Below you will find 6 crystals of space group P4/mcc. Their mean nearest-neighbour distance, density, lattice parameter c and formation energy were computed with PBEsol in CP2K.

```
crystal  mean nearest-neighbour distance (Å)  density (g/cm³)  c (Å)  formation energy (eV/atom)
NbTe4                                   2.90            6.770   6.83                      −0.289
TaTe4                                   2.89            7.733   6.82                      −0.215
Hf4CoP                                  2.66           12.744   5.34                      −0.677
Nb4CoP                                  2.55            8.282   4.99                      −0.484
Ta4CoP                                  2.53           14.772   4.95                      −0.524
CoW4P                                   2.48           16.556   4.88                      −0.152
```

On the whole, a higher density goes with a smaller lattice parameter c in this table. Expect some exceptions. Not every pair follows this. For Hf4CoP the density is 12.744 g/cm³ and the lattice parameter c is 5.34 Å. For Nb4CoP they are 8.282 g/cm³ and 4.99 Å. So the higher density here comes with the larger lattice parameter c.